The following table gives the minimum optical phonon frequency, mean nearest-neighbour distance and band gap of 14 crystals of space group Fm-3m, as calculated with PBEsol in GPAW.

```
crystal    min. optical phonon at Γ (cm⁻¹)  mean nearest-neighbour distance (Å)  band gap (eV)
V3W                                    207                               2.6101           0.00
Na3P                                   112                               2.9994           0.64
Cs2NaAgF6                              -80                               2.3224           0.00
Cs2ZrCl6                                46                               2.7249           3.61
Na3Bi                                   77                               3.2895           0.00
RbLi2BiI6                             -147                               3.3539           2.39
KNa2TlF6                              -125                               2.3931           3.46
V3Mo                                   234                               2.6025           0.00
V3Cr                                   252                               2.5319           0.00
K2CuSbCl6                              -55                               2.6850           0.53
V3Fe                                   269                               2.5009           0.00
LaH3                                   363                               2.3789           0.00
Cs2PbCl6                                45                               2.7903           1.36
AlFe3                                  218                               2.4619           0.00
```

- The highest minimum optical phonon frequency in the table was found for LaH3 (363 cm⁻¹), the lowest for RbLi2BiI6 (-147 cm⁻¹).
- The band gap and the minimum optical phonon frequency tended to move in opposite directions: where the band gap was larger, the minimum optical phonon frequency was usually lower.
- A comparison of Na3P and Cs2NaAgF6 gave a contrary result: Na3P had a larger band gap (0.64 eV, against 0.00 eV for Cs2NaAgF6), but its minimum optical phonon frequency was higher (112 cm⁻¹, against -80 cm⁻¹).
- In the series V3Cr 252 cm⁻¹, V3Mo 234 cm⁻¹, V3W 207 cm⁻¹, where a single element was replaced by the next one down its group, the minimum optical phonon frequency fell at each step.

PBEsol commonly yields band gaps smaller than the measured ones. In the table of phonon frequencies, negative values denoted imaginary frequencies, which indicated that the structure was not stable in the form considered.